**Substitution energy and maximum atomic spin moment in germanium-doped crystals**

The substitution energy and maximum atomic spin moment of 9 germanium-doped crystals were calculated with PBEsol in VASP and are tabulated below.

```
crystal     crystal structure                      defect  substitution energy (eV)  max. spin moment of an atom (μB)
Nb2O5                    C2/c  Ge-doped, cell of 28 atoms                      6.07                               0.3
Al3GaO6                    R3  Ge-doped, cell of 40 atoms                      5.98                               0.3
ScAlO3                    R3c  Ge-doped, cell of 40 atoms                      5.84                               0.3
Na3Bi                   Fm-3m  Ge-doped, cell of 32 atoms                      1.72                               0.2
VBS4                      I-4  Ge-doped, cell of 30 atoms                      1.34                               0.1
MnGa4                   Im-3m  Ge-doped, cell of 30 atoms                      0.40                               1.2
Mn4Al11                   P-1  Ge-doped, cell of 30 atoms                      0.17                               0.9
Na2Mn2SbAs               P4mm  Ge-doped, cell of 24 atoms                      0.09                               2.2
Mn3AlIr4                Im-3m  Ge-doped, cell of 32 atoms                     −0.46                               3.4
```

Crystals with a higher substitution energy generally have a smaller maximum atomic spin moment. Ge-doped Nb2O5 departs from this: its substitution energy is higher than that of Ge-doped VBS4 (6.07 eV against 1.34 eV), yet its maximum atomic spin moment is larger (0.3 μB against 0.1 μB). A second deviation occurs between Ge-doped Al3GaO6 and Ge-doped Na3Bi, where the higher substitution energy belongs to Ge-doped Al3GaO6 (5.98 eV against 1.72 eV) but the maximum atomic spin moment of Ge-doped Al3GaO6, 0.3 μB, is larger than that of Ge-doped Na3Bi, 0.2 μB. The substitution energy averages 5.96 eV among the 3 crystals that contain oxygen and 0.54 eV among the rest. Among these crystals the substitution energy is highest for Ge-doped Nb2O5 (6.07 eV) and lowest for Ge-doped Mn3AlIr4 (−0.46 eV). The defects are neutral, and their energies refer to atoms exchanged with the pure elements.